Calculated values of distance to the site's neighbours and maximum gap near the Fermi level follow for 18 arsenic-doped crystals. Method: PBEsol. Program: VASP.

```
crystal   crystal structure                                                                defect  mean distance to neighbours (Å)  max. gap near the Fermi level (eV)
Si3GeC4                P3m1                                            As-doped, cell of 32 atoms                           2.2401                                0.25
Si7Ge                  Amm2                                            As-doped, cell of 32 atoms                           2.4236                                0.25
Cd2TeSe                 R3m                                            As-doped, cell of 28 atoms                           2.5730                                0.26
Si                  diamond                                            As-doped, cell of 54 atoms                           2.4260                                0.36
Zn4HgS5                 R3m                                            As-doped, cell of 30 atoms                           2.4823                                0.49
Na2PdC2               P-3m1                                            As-doped, cell of 30 atoms                           1.6998                                0.51
Y2Se2S                P-6m2    As-doped, −1% biaxial strain in the (0001) plane, cell of 35 atoms                           2.6096                                0.53
Al4C3                  R-3m  As-doped, +1.5% biaxial strain in the (0001) plane, cell of 28 atoms                           2.3243                                0.73
GaAlP2                  R3m  As-doped, −2.4% biaxial strain in the (0001) plane, cell of 32 atoms                           2.3925                                1.03
SnS2                      –                                     As-doped, sheet, cell of 36 atoms                           2.7117                                1.03
ZnSe               wurtzite    As-doped, +2% biaxial strain in the (0001) plane, cell of 36 atoms                           2.4016                                1.06
AlGa3P4               P-42m   As-doped, +2.4% biaxial strain in the (001) plane, cell of 32 atoms                           2.4467                                1.15
YTaO4                  P2/c                                            As-doped, cell of 24 atoms                           2.4157                                1.19
AlN             zinc blende                                            As-doped, cell of 32 atoms                           2.2576                                1.35
Si6GeC5                  R3                                            As-doped, cell of 48 atoms                           2.2587                                1.42
Mg4Te3Se              P-4m2                                            As-doped, cell of 32 atoms                           2.6247                                1.60
BiVO4                I4_1/a                                            As-doped, cell of 24 atoms                           2.4850                                1.98
C                  P6_3/mmc                                            As-doped, cell of 48 atoms                           1.7934                                2.61
```

Knowing the maximum gap near the Fermi level of a crystal in this table does not help predict its distance to the site's neighbours.